For 8 crystals of space group Amm2, the effective hole mass and band gap were computed at the PBE level with CP2K. The values are given in the table. Structural relaxation had been performed beforehand with r2SCAN. The mean atomic mass in the table was obtained directly from the formula and not from the calculations.

<table>
<tr><th>crystal</th><th>hole mass (mₑ)</th><th>band gap (eV)</th><th>mean atomic mass (u)</th></tr>
<tr><td>NaLaHf2O6</td><td>1.38</td><td>3.712</td><td>61.49</td></tr>
<tr><td>NaLaZr2O6</td><td>1.46</td><td>3.370</td><td>44.03</td></tr>
<tr><td>CaHf2SnO6</td><td>1.56</td><td>3.341</td><td>61.18</td></tr>
<tr><td>TaNb2AsO10</td><td>1.90</td><td>2.981</td><td>42.98</td></tr>
<tr><td>Zr2TiPb3O9</td><td>0.57</td><td>2.696</td><td>66.39</td></tr>
<tr><td>ZrHfGe2O6</td><td>0.82</td><td>2.537</td><td>51.10</td></tr>
<tr><td>ZrTiGe2O6</td><td>0.79</td><td>2.441</td><td>38.03</td></tr>
<tr><td>Zr3HfSe8</td><td>0.26</td><td>0.355</td><td>90.33</td></tr>
</table>

In general, a larger band gap went together with a larger effective hole mass, although not in every case. One deviation concerned NaLaHf2O6 and TaNb2AsO10. Although NaLaHf2O6 had the larger band gap, with 3.712 eV against 2.981 eV, its effective hole mass (1.38 mₑ) was smaller than that of TaNb2AsO10 (1.90 mₑ). The largest band gap in the table was found for NaLaHf2O6, at 3.712 eV, and the smallest for Zr3HfSe8, at 0.355 eV.